Below you will find work function and maximum atomic spin moment of 9 films that contain boron. The numbers come from PBEsol calculations run in VASP 6.6.1.

```
crystal          crystal structure                    film  work function (eV)  max. spin moment of an atom (μB)
MnCoNi2B2(110)                Fmm2                   3.6 Å                 4.5                               3.3
MnFeCo2B4(010)                   –  8 Å, Mn at the surface                 4.6                               2.7
Fe2B(100)                   I4/mcm                  10.0 Å                 3.7                               2.5
Mn2AlB2(100)                  Cmmm                   4.3 Å                 4.6                               2.2
MnFe2Ni3B6(010)                  –  9 Å, Mn at the surface                 5.1                               2.0
Co2B(101)                        –   8 Å, B at the surface                 4.8                               1.2
FeNiB2(010)                 P2_1/m                   7.5 Å                 5.2                               1.2
FeCo2NiB4(010)                   –  8 Å, Ni at the surface                 5.2                               1.0
FeB4(010)                     Pnnm                   5.3 Å                 5.9                               0.5
```

In most cases a larger maximum atomic spin moment goes along with a smaller work function. The trend breaks for MnCoNi2B2(110) and Fe2B(100). With 3.3 μB against 2.5 μB, the maximum atomic spin moment of MnCoNi2B2(110) is larger, while its work function of 4.5 eV is larger than the 3.7 eV of Fe2B(100).